The table lists the calculated band gap, lattice parameter a and elastic constant C44 of 11 crystals of space group P312, obtained with PBEsol in the unnamed plane-wave code.

```
crystal   band gap (eV)  a (Å)  C44 (GPa)
ZrMoN2              0.0  5.099      230.3
SrMnWO6             1.6  5.059       40.0
SrMnSO6             0.9  4.756       49.2
TiMoN2              0.0  4.897      280.0
GaBiTeO6            2.2  5.176       72.2
TiAl10W             0.0  4.902       84.7
HfMoN2              0.0  5.070      245.4
Al10WMo             0.0  4.876      110.2
CaBiAsO6            1.7  5.211       41.4
NbAl10W             0.0  4.915       96.7
VMoN2               0.0  4.813      284.9
```

Of all entries, VMoN2 has the highest elastic constant C44 and SrMnWO6 the lowest elastic constant C44, with 284.9 GPa and 40.0 GPa. In general, the band gap is smaller for crystals whose elastic constant C44 is higher.

One exception is GaBiTeO6, whose elastic constant C44 (72.2 GPa) is higher than that of SrMnWO6 (40.0 GPa) while its band gap (2.2 eV) is larger than that of SrMnWO6 (1.6 eV). Going down the group in TiMoN2 280.0 GPa, ZrMoN2 230.3 GPa, HfMoN2 245.4 GPa, with only one element replaced, the elastic constant C44 shows no consistent direction. Crystals that contain nitrogen (4 in the table) average 260.1 GPa in elastic constant C44, the others 70.6 GPa.

Band gaps calculated with PBEsol are usually smaller than measured ones.